### Computed density, mean nearest-neighbour distance and formation energy for crystals of four elements

All values in the table were calculated with PBE using Quantum ESPRESSO. They cover the density, mean nearest-neighbour distance and formation energy of 10 crystals of four elements.

\begin{tabular}{lrrr}
\hline
crystal & density (g/cm³) & mean nearest-neighbour distance (Å) & formation energy (eV/atom) \\
\hline
Ba2CrSi2O8 (P4bm) & 4.36 & 1.80 & -2.70 \\
Na2MgSiO4 (Pc) & 2.57 & 1.86 & -2.45 \\
TiV2CrO8 (C2/m) & 3.76 & 1.77 & -2.41 \\
AlGaIn2O6 (Pm) & 6.06 & 1.97 & -1.96 \\
SrCaIr2O6 (Amm2) & 8.34 & 2.11 & -1.65 \\
PbSbAsO6 (P312) & 6.43 & 1.98 & -1.27 \\
MgZnSeS (Pmm2) & 3.58 & 2.43 & -1.03 \\
TiNbRuN3 (P3m1) & 7.69 & 2.10 & -0.69 \\
AlGa5PN5 (Cm) & 5.11 & 1.99 & -0.43 \\
ZnCd2Hg2Te5 (R3m) & 6.26 & 2.82 & -0.32 \\
\hline
\end{tabular}

A larger mean nearest-neighbour distance mostly goes with a higher formation energy. The trend does not hold for SrCaIr2O6 compared with AlGa5PN5. With a mean nearest-neighbour distance of 2.11 Å against 1.99 Å, SrCaIr2O6 still has the lower formation energy, −1.65 eV/atom against −0.43 eV/atom.

Slightly too large volumes, and hence slightly too low densities, are usual for PBE.